### Crystals of space group Cmmm: volume per atom, longitudinal speed of sound and formation energy

The table lists the volume per atom, longitudinal speed of sound and formation energy of 10 crystals of space group Cmmm, calculated with SevenNet-0 in SevenNet. The mean atomic mass column is derived from the formula, not computed.

```
crystal      volume per atom (Å³)  longitudinal speed of sound (km/s)  formation energy (eV/atom)  mean atomic mass (u)
ScAlIn2N4                  11.688                                6.83                       −0.54                 44.70
TiGeO4                     10.253                                8.17                       −2.36                 30.75
Ni2PtRu3                   13.254                                4.74                        0.11                102.61
Fe2Ni9Pt                   11.338                                5.36                       −0.02                 69.58
MgSn3                      26.177                                2.71                       −0.03                 95.11
Fe2CoNi2Pt3                12.863                                4.12                       −0.11                109.16
Ba3ZrNb2O9                 14.691                                6.35                       −2.94                 55.53
Co3IrSi8                   13.636                                5.50                       −0.46                 49.47
CoNiRu2Si4                 12.036                                5.44                       −0.48                 54.01
HfGeO4                     11.201                                6.69                       −2.56                 52.52
```

TiGeO4 has the highest longitudinal speed of sound in the table, 8.17 km/s, and MgSn3 the lowest longitudinal speed of sound, 2.71 km/s. A higher mean atomic mass tends to go with a lower longitudinal speed of sound. Ni2PtRu3 and MgSn3 are an exception. With 102.61 u against 95.11 u, Ni2PtRu3 has the higher mean atomic mass, yet its longitudinal speed of sound of 4.74 km/s is higher than the 2.71 km/s of MgSn3. Of the crystals, 3 contain oxygen. Their mean longitudinal speed of sound is 7.07 km/s, against 4.96 km/s for the others.